### Density, Poisson's ratio and lattice parameter c of crystals of space group I-42d that contain sulfur

Calculations with PBE, run in GPAW, supplied the density, Poisson's ratio and lattice parameter c of the 6 crystals of space group I-42d that contain sulfur collected in the table below.

```
crystal  density (g/cm³)  Poisson's ratio   c (Å)
LiBS2              2.270            0.270   8.246
SiS2               2.205            0.199   8.727
LiAlS2             2.010            0.292  10.276
LiGaS2             2.817            0.293  10.453
LiInS2             3.302            0.307  11.302
YCuS2              3.831            0.432  12.137
```

- Of all the crystals listed, YCuS2 has the highest Poisson's ratio, namely 0.432, and SiS2 the lowest, namely 0.199.
- Broadly speaking, a larger lattice parameter c goes hand in hand with a higher Poisson's ratio in this table.
- The comparison between SiS2 and LiBS2 breaks the pattern. The lattice parameter c is 8.727 Å for SiS2 and 8.246 Å for LiBS2, but the Poisson's ratio of SiS2, 0.199, is lower than the 0.270 found for LiBS2.
- When only one element changes, down a group of the periodic table, the Poisson's ratio rises each time: LiBS2 0.270, LiAlS2 0.292, LiGaS2 0.293, LiInS2 0.307.